This table holds the distance to the site's neighbours, change in volume per atom and substitution energy of 17 lanthanum-doped crystals. The numbers come from PET-MAD-S 1.6 calculations run in UPET.

\begin{tabular}{lrrrrr}
\hline
crystal & crystal structure & defect & mean distance to neighbours (Å) & change in volume (\%) & substitution energy (eV) \\
\hline
MgZnO2 & Cm & La-doped, cell of 24 atoms & 2.27 & 5.9 & 0.644 \\
Mg2Zn3CdO6 & Cm & La-doped, cell of 36 atoms & 2.27 & 3.6 & -0.447 \\
ZrSiC2 & P6\_3mc & La-doped, cell of 32 atoms & 2.34 & 2.3 & 2.811 \\
SrGaGeH & P3m1 & La-doped, cell of 36 atoms & 2.40 & -0.8 & -0.444 \\
HfB2 & P6/mmm & La-doped, cell of 54 atoms & 2.60 & 2.5 & 4.190 \\
MoP & WC type & La-doped, cell of 36 atoms & 2.66 & 3.7 & 2.095 \\
Sr2TiRuO6 & P4/mmm & La-doped, cell of 40 atoms & 2.72 & 0.3 & -1.943 \\
BaSrZrGeO6 & F-43m & La-doped, cell of 40 atoms & 2.76 & -0.4 & -1.065 \\
YB2 & P6/mmm & La-doped, cell of 24 atoms & 2.80 & 1.8 & 1.331 \\
ThPdSn & half-Heusler & La-doped, cell of 24 atoms & 2.99 & 0.3 & 0.018 \\
SrB6 & Pm-3m & La-doped, cell of 56 atoms & 3.08 & 0.1 & -0.768 \\
SrGe2 & CdI2 type & La-doped, cell of 27 atoms & 3.13 & -0.4 & -0.147 \\
Ba3P4 & Fdd2 & La-doped, cell of 28 atoms & 3.16 & -2.0 & -0.275 \\
YSb & rock salt & La-doped, cell of 32 atoms & 3.17 & 1.2 & -0.120 \\
BaSi2 & CdI2 type & La-doped, cell of 27 atoms & 3.23 & -2.5 & -0.190 \\
RbCu4S3 & P4/mmm & La-doped, cell of 32 atoms & 3.54 & -5.2 & -1.951 \\
CaLi2 & cubic Laves & La-doped, cell of 24 atoms & 3.66 & -1.1 & 0.423 \\
\hline
\end{tabular}

- Compare the distance to the site's neighbours and change in volume per atom columns. Mostly, where the distance to the site's neighbours is larger, the change in volume per atom is smaller.
- The trend is not strict. For La-doped YSb the distance to the site's neighbours is 3.17 Å, for La-doped SrGaGeH it is 2.40 Å. So La-doped YSb has the larger distance to the site's neighbours. But the change in volume per atom of La-doped YSb (1.2 %) is larger than that of La-doped SrGaGeH (−0.8 %).
- The mean change in volume per atom is −1.6 % for the 3 crystals that contain barium. It is 1.0 % for the remaining crystals.

We treat neutral defects only. The energies assume exchange of atoms with the pure elements.